### Calculated longitudinal speed of sound, minimum optical phonon frequency, Young's modulus and Poisson's ratio of crystals that contain scandium

The following table reports the longitudinal speed of sound, minimum optical phonon frequency, Young's modulus and Poisson's ratio of 17 crystals that contain scandium. All values were computed at the PET-OMAD-S level with UPET.

\begin{tabular}{lrrrrr}
\hline
crystal & structure & longitudinal speed of sound (km/s) & min. optical phonon at Γ (cm⁻¹) & Young's modulus (GPa) & Poisson's ratio \\
\hline
Sc2TeS2 & Immm & 4.9 & 48.11 & 80 & 0.2332 \\
ScInPd2 & Heusler & 4.4 & 94.13 & 103 & 0.3631 \\
ScAuSi & half-Heusler & 4.8 & 220.05 & 119 & 0.3387 \\
Sc2InN3 & P3m1 & 6.5 & 81.13 & 124 & 0.3514 \\
Sc3Ga3WO12 & R3 & 5.9 & 79.92 & 125 & 0.3546 \\
Sc6AlInN8 & P-42m & 7.3 & 113.34 & 128 & 0.3536 \\
ScH2 & fluorite & 7.7 & 1045.48 & 145 & 0.2467 \\
Sc5InN6 & Cm & 7.6 & 127.58 & 187 & 0.3043 \\
Sc3InN & Pm-3m & 6.5 & 150.37 & 194 & 0.2012 \\
ScPt2 & cubic Laves & 4.6 & -56.53 & 229 & 0.2960 \\
YScIn2N4 & Pm & 6.6 & 86.08 & 241 & 0.2689 \\
YSc2Ga3N6 & C2/m & 7.4 & -170.49 & 277 & 0.2214 \\
Sc4InN5 & R-3m & 8.4 & 99.56 & 319 & 0.2304 \\
Sc4AlInN6 & C2/m & 8.6 & 141.54 & 324 & 0.2384 \\
ScAl2InN4 & R-3m & 8.5 & 113.38 & 346 & 0.2311 \\
ScAlGaN3 & P3m1 & 8.8 & 140.64 & 350 & 0.2405 \\
YSc5N6 & P-3m1 & 9.2 & 103.30 & 370 & 0.1836 \\
\hline
\end{tabular}

Of all entries, ScInPd2 shows the highest Poisson's ratio, 0.3631, and YSc5N6 the lowest, 0.1836. The data indicate an inverse tendency: where the Poisson's ratio is higher, the Young's modulus is mostly lower. One departure from the trend involves Sc5InN6 and Sc2TeS2: Sc5InN6 has the higher Poisson's ratio of the two (0.3043 versus 0.2332) but the higher Young's modulus (187 GPa versus 80 GPa). ScAlGaN3 and Sc3InN likewise do not follow the tendency. With 0.2405, the Poisson's ratio of ScAlGaN3 is higher than the 0.2012 of Sc3InN, but its Young's modulus (350 GPa) is higher than that of Sc3InN (194 GPa).

Negative entries in the table of phonon frequencies are to be read as imaginary frequencies, and their presence shows that the structure in question is not stable as given.